# Computed basal-plane Drude plasma energy, density and basal-plane product of resistivity and mean free path of crystals that contain sulfur

We computed basal-plane Drude plasma energy, density and basal-plane product of resistivity and mean free path with PBEsol in VASP for 12 crystals that contain sulfur, and the table gives the results. The mean atomic mass column is not a result of the calculations but follows from the formula.

| crystal | structure | basal-plane Drude plasma energy (eV) | density (g/cm³) | basal-plane product of resistivity and mean free path (×10⁻¹⁶ Ω m²) | mean atomic mass (u) |
|---|---|---|---|---|---|
| Lu3Sb2S | P-3m1 | 4.0 | 9.18 | 21.294 | 133.41 |
| MnS | rock salt | 6.4 | 4.76 | 7.878 | 43.50 |
| Ti2S | P6_3/mmc | 2.1 | 4.56 | 23.288 | 42.60 |
| NiS | NiAs type | 4.0 | 5.91 | 14.223 | 45.38 |
| TiCuS2 | P-3m1 | 4.7 | 4.98 | 9.069 | 43.88 |
| Hf2S | P6_3/mmc | 3.1 | 11.46 | 21.128 | 129.68 |
| Zr2S | P6_3/mmc | 2.5 | 6.01 | 28.723 | 71.50 |
| Ti2S | CdI2 type | 2.0 | 4.51 | 32.007 | 42.60 |
| Sc3Sb2S | P-3m1 | 3.7 | 5.21 | 18.608 | 68.41 |
| ZrS | P4/nmm | 7.3 | 5.91 | 6.624 | 61.64 |
| CuS | NiAs type | 4.8 | 5.58 | 10.772 | 47.80 |
| Sc2GeS | R-3m | 3.2 | 4.32 | 22.393 | 48.65 |

For the basal-plane product of resistivity and mean free path, the extremes are Ti2S (CdI2 type) (32.007 ×10⁻¹⁶ Ω m²) and ZrS (6.624 ×10⁻¹⁶ Ω m²). As a rule, crystals with a higher basal-plane Drude plasma energy here have a smaller basal-plane product of resistivity and mean free path, though not every pair follows it.

The tendency does not hold for Lu3Sb2S and Sc3Sb2S. The basal-plane Drude plasma energy is 4.0 eV for Lu3Sb2S and 3.7 eV for Sc3Sb2S, while the basal-plane product of resistivity and mean free path is 21.294 ×10⁻¹⁶ Ω m² and 18.608 ×10⁻¹⁶ Ω m² respectively, so the basal-plane product of resistivity and mean free path of Lu3Sb2S is larger. In the series Ti2S (P6_3/mmc) 23.288 ×10⁻¹⁶ Ω m², Zr2S 28.723 ×10⁻¹⁶ Ω m², Hf2S 21.128 ×10⁻¹⁶ Ω m², only one element changes, moving down its group, but the basal-plane product of resistivity and mean free path does not change in one direction throughout.